For 7 crystals with the half-Heusler structure, the formation energy, Poisson's ratio and lattice parameter a were computed at the PBE level in ABINIT and are listed here.

\begin{tabular}{lrrr}
\hline
crystal & formation energy (eV/atom) & Poisson's ratio & a (Å) \\
\hline
AlInHg & 0.165 & 0.45 & 6.7110 \\
AlInAu & -0.248 & 0.37 & 6.3738 \\
NaLiS & -1.139 & 0.35 & 6.2275 \\
NbFeSb & -0.328 & 0.29 & 5.9567 \\
ZrCoP & -0.972 & 0.29 & 5.7033 \\
TaFeSb & -0.269 & 0.28 & 5.9529 \\
ZrCoAs & -0.861 & 0.27 & 5.8401 \\
\hline
\end{tabular}

On the whole, the lattice parameter a tended to be larger where the Poisson's ratio was higher. The trend did not hold for ZrCoP and TaFeSb: ZrCoP had the higher Poisson's ratio (0.29, against 0.28 for TaFeSb), but its lattice parameter a, 5.7033 Å, was smaller than that of TaFeSb, 5.9529 Å. The Poisson's ratio ranged from 0.27 for ZrCoAs to 0.45 for AlInHg.